**Density and mean nearest-neighbour distance for a set of crystals that contain sulfur**

For 10 crystals that contain sulfur, the density and mean nearest-neighbour distance below were calculated with LDA in SIESTA 5.4.2. The mean atomic mass follows directly from the formula and is not a calculated value.

| crystal | structure | density (g/cm³) | mean atomic mass (u) | mean nearest-neighbour distance (Å) |
|---|---|---|---|---|
| TiMoSeS3 | P3m1 | 4.97 | 53 | 2.42 |
| CdZnS2 | Ima2 | 4.68 | 60 | 2.36 |
| TiPtS4 | P2/m | 5.88 | 62 | 2.40 |
| NbMoSn2Se3S5 | Cm | 5.24 | 69 | 2.48 |
| CoSbS | P2_13 | 7.56 | 71 | 2.34 |
| ZnCd2SeS2 | I-4m2 | 5.14 | 72 | 2.44 |
| SnSeS | C2/m | 5.41 | 77 | 2.63 |
| ScSbTe2S | R3m | 5.75 | 91 | 2.80 |
| Hf2Se3S | Cm | 7.63 | 104 | 2.57 |
| TaTeS | P-6m2 | 8.90 | 114 | 2.62 |

Of these, TaTeS has the highest density (8.90 g/cm³) and CdZnS2 the lowest density (4.68 g/cm³). Where the density is higher, the mean atomic mass tends to be higher as well. The tendency does not hold for TiPtS4 against ZnCd2SeS2. With a density of 5.88 g/cm³ against 5.14 g/cm³, TiPtS4 still has a mean atomic mass of 62 u, which is lower than the 72 u of ZnCd2SeS2. Density is mean atomic mass over volume per atom. The atoms of ZnCd2SeS2 are heavier than those of TiPtS4, but its volume per atom, 23.3 Å³ against 17.5 Å³, is larger by more, so ZnCd2SeS2 is the less dense. CoSbS and Hf2Se3S have nearly the same density (7.56 g/cm³ and 7.63 g/cm³), but their mean atomic mass differs clearly: 71 u against 104 u.